# Computed values for lead-doped crystals: change in volume per atom and distance to the site's neighbours

For each of 8 lead-doped crystals, the table gives the change in volume per atom and distance to the site's neighbours as calculated with PET-MAD-S 1.6+D3(BJ) in UPET 0.3.1.

```
crystal,crystal structure,defect,change in volume (%),mean distance to neighbours (Å)
GaSb,zinc blende,"Pb-doped, cell of 32 atoms",2.262,2.8834
Ga2In3P5,R3m,"Pb-doped, cell of 30 atoms",1.057,2.5996
Al2Ga3InN6,Pm,"Pb-doped, cell of 24 atoms",4.591,2.1522
Al2PN,P3m1,"Pb-doped, cell of 36 atoms",3.841,2.5495
As2Te3,C2/m,"Pb-doped, cell of 30 atoms",2.301,3.1131
GaIn3Te2Se2,P3m1,"Pb-doped, cell of 32 atoms",1.223,2.8513
InCuGeS4,I-4,"Pb-doped, cell of 35 atoms",2.042,2.7505
Cu3PSe4,Pmn2_1,"Pb-doped, cell of 32 atoms",3.857,2.8996
```

No clear pattern links the change in volume per atom to the distance to the site's neighbours in these data. The values of change in volume per atom span the interval between Pb-doped Ga2In3P5, with 1.057 %, and Pb-doped Al2Ga3InN6, with 4.591 %.